# Comparing band gaps in crystals of space group R-3m that contain oxygen

Using VASP 6.6.1 with r2SCAN, the band gaps were calculated for 12 crystals of space group R-3m that contain oxygen. The table below shows what came out. These calculations did not relax the structures themselves. The structures had already been relaxed with PBEsol. The column with the mean atomic mass is different from the others, because it depends only on the formula and not on any calculation.

| crystal | mean atomic mass (u) | band gap (eV) |
|---|---|---|
| LiCoO2 | 24.47 | 1.9 |
| Zn2Al3GaO8 | 29.24 | 4.3 |
| NaMoO2 | 37.73 | 0.0 |
| ZnNi4O5 | 38.01 | 1.0 |
| NaCu3O2 | 40.94 | 1.5 |
| GaCuO2 | 41.32 | 1.3 |
| AlAgO2 | 41.71 | 1.4 |
| Sr3Zr2Nb2O12 | 43.32 | 2.7 |
| Nb2CO | 53.46 | 0.0 |
| Nb4CNO2 | 53.71 | 0.0 |
| Pb3P2O8 | 62.43 | 3.8 |
| Ba2AgClO2 | 75.00 | 3.0 |

If we compare the mean atomic mass with the band gap, no clear pattern appears. Knowing one of them here does not tell us much about the other.